Results for crystals that contain silicon: density of states near the Fermi level and density

Using PW91 in SIESTA, we calculate the density of states near the Fermi level and density for each of 14 crystals that contain silicon. The table shows the values.

| crystal | structure | DOS within 0.2 eV of the Fermi level (states/eV per atom) | density (g/cm³) |
|---|---|---|---|
| Na2Mg2SiSe | Pmm2 | 0.17 | 1.985 |
| ZnSiN2 | P-6m2 | 0.28 | 4.232 |
| ZrCo2Si6 | Immm | 0.23 | 4.767 |
| CoNiSi4 | R-3m | 0.21 | 4.823 |
| Cs2SiSnO4 | P-3m1 | 0.39 | 5.750 |
| NiSi | Pmmn | 0.29 | 6.153 |
| Co2PtSi6 | Immm | 0.27 | 6.269 |
| SiGe2Pb3 | P3m1 | 0.16 | 6.613 |
| SiSn2Pb5 | R3m | 0.27 | 6.863 |
| Ni2SiGe | Pmn2_1 | 0.28 | 6.909 |
| Ni2Si | P6_3/mmc | 0.58 | 7.329 |
| Ni6Si2B | P-62m | 0.47 | 7.425 |
| CoRuSi2 | P4/mmm | 0.49 | 7.554 |
| TiCo2IrSi4 | Pm | 0.73 | 7.630 |

Of all entries, TiCo2IrSi4 shows the highest density (7.630 g/cm³) and Na2Mg2SiSe the lowest density (1.985 g/cm³). As a tendency, the table pairs a higher density of states near the Fermi level with a higher density. ZnSiN2 and SiGe2Pb3 go against this tendency: ZnSiN2 has the higher density of states near the Fermi level (0.28 states/eV per atom against 0.16 states/eV per atom), yet its density is lower, 4.232 g/cm³ against 6.613 g/cm³. The comparison of Cs2SiSnO4 with SiSn2Pb5 gives a further exception. Although Cs2SiSnO4 has the higher density of states near the Fermi level, with 0.39 states/eV per atom against 0.27 states/eV per atom, its density (5.750 g/cm³) is lower than the value for SiSn2Pb5 (6.863 g/cm³).